Mean nearest-neighbour distance and lattice parameter c of crystals of space group R-3m that contain sulfur

For 8 crystals of space group R-3m that contain sulfur, the mean nearest-neighbour distance and lattice parameter c were calculated with PBEsol+D3(BJ) using GPAW 26.7.0, and the results are collected in the table below. Mean atomic masses are included for reference. They are fixed by the composition and do not come from the calculations.

```
crystal  mean atomic mass (u)  mean nearest-neighbour distance (Å)    c (Å)
GaS                     50.89                                 2.34  22.5216
KLaS2                   60.53                                 2.93  21.1748
NaInS2                  50.48                                 2.66  19.4396
MgPbS2                  73.91                                 2.68  19.4084
CdPbS2                  95.93                                 2.74  19.2854
ZnPbS2                  84.17                                 2.62  19.1011
HgPbS2                 117.98                                 2.77  19.0870
Mg2SeS                  39.91                                 2.61  18.1786
```

There is no evident trend linking the mean atomic mass to the lattice parameter c across these entries.